The table lists maximum shift of a host atom, outward shift of the neighbours and defect formation energy for 12 point defects in crystals that contain phosphorus. All values were obtained from PBEsol calculations in VASP.

```json
[
  {"crystal": "AlIn6As5P2", "crystal structure": "Cm", "defect": "In vacancy (site 6 of 6), cell of 27 atoms", "max. shift of a host atom (Å)": 0.49, "mean outward shift of neighbours (Å)": -0.388, "defect formation energy (eV)": 3.30},
  {"crystal": "Al5Sb2P3", "crystal structure": "I-4m2", "defect": "Sb vacancy, cell of 29 atoms", "max. shift of a host atom (Å)": 0.47, "mean outward shift of neighbours (Å)": -0.381, "defect formation energy (eV)": 2.51},
  {"crystal": "GaInP2", "crystal structure": "P3m1", "defect": "In vacancy, cell of 35 atoms", "max. shift of a host atom (Å)": 0.45, "mean outward shift of neighbours (Å)": -0.373, "defect formation energy (eV)": 3.57},
  {"crystal": "Cd2PI", "crystal structure": "P3m1", "defect": "P vacancy, cell of 35 atoms", "max. shift of a host atom (Å)": 2.50, "mean outward shift of neighbours (Å)": -0.367, "defect formation energy (eV)": 0.73},
  {"crystal": "Ga5SbAsP3", "crystal structure": "R3m", "defect": "P vacancy (site 3 of 3), cell of 29 atoms", "max. shift of a host atom (Å)": 0.52, "mean outward shift of neighbours (Å)": -0.357, "defect formation energy (eV)": 2.97},
  {"crystal": "In2AsP", "crystal structure": "Pmm2", "defect": "In vacancy (site 1 of 6), cell of 23 atoms", "max. shift of a host atom (Å)": 0.40, "mean outward shift of neighbours (Å)": -0.290, "defect formation energy (eV)": 3.80},
  {"crystal": "In3AsP2", "crystal structure": "Pmm2", "defect": "P vacancy (site 1 of 3), cell of 23 atoms", "max. shift of a host atom (Å)": 0.29, "mean outward shift of neighbours (Å)": -0.256, "defect formation energy (eV)": 2.30},
  {"crystal": "Al5As3P2", "crystal structure": "Cm", "defect": "Al vacancy (site 2 of 5), cell of 29 atoms", "max. shift of a host atom (Å)": 0.29, "mean outward shift of neighbours (Å)": -0.191, "defect formation energy (eV)": 4.38},
  {"crystal": "Mg4PbAs2P2", "crystal structure": "P4/mmm", "defect": "Mg-on-Pb antisite, cell of 36 atoms", "max. shift of a host atom (Å)": 0.17, "mean outward shift of neighbours (Å)": -0.046, "defect formation energy (eV)": -0.40},
  {"crystal": "AlGa2InP4", "crystal structure": "I-42m", "defect": "Al-on-Ga antisite, cell of 32 atoms", "max. shift of a host atom (Å)": 0.01, "mean outward shift of neighbours (Å)": 0.003, "defect formation energy (eV)": -0.37},
  {"crystal": "GaIn3As3P", "crystal structure": "R3m", "defect": "As-on-Ga antisite, cell of 32 atoms", "max. shift of a host atom (Å)": 0.13, "mean outward shift of neighbours (Å)": 0.072, "defect formation energy (eV)": 1.49},
  {"crystal": "Ga4SbAs2P", "crystal structure": "Pmm2", "defect": "Sb-on-As antisite (site 2 of 2), cell of 32 atoms", "max. shift of a host atom (Å)": 0.16, "mean outward shift of neighbours (Å)": 0.127, "defect formation energy (eV)": 0.53}
]
```

The largest maximum shift of a host atom in the table belongs to the P vacancy in Cd2PI (2.50 Å), the smallest to the Al-on-Ga antisite in AlGa2InP4 (0.01 Å). Where the outward shift of the neighbours is larger, the maximum shift of a host atom is usually smaller. Compared with the In vacancy in AlIn6As5P2, the P vacancy in Cd2PI has a larger outward shift of the neighbours (-0.367 Å versus -0.388 Å) and yet a larger maximum shift of a host atom (2.50 Å versus 0.49 Å). With an outward shift of the neighbours of -0.373 Å, the In vacancy in GaInP2 is close to the P vacancy in Cd2PI (-0.367 Å). Their maximum shifts of a host atom, however, are 0.45 Å and 2.50 Å. All defects are neutral, and their energies refer to atoms exchanged with the pure elements.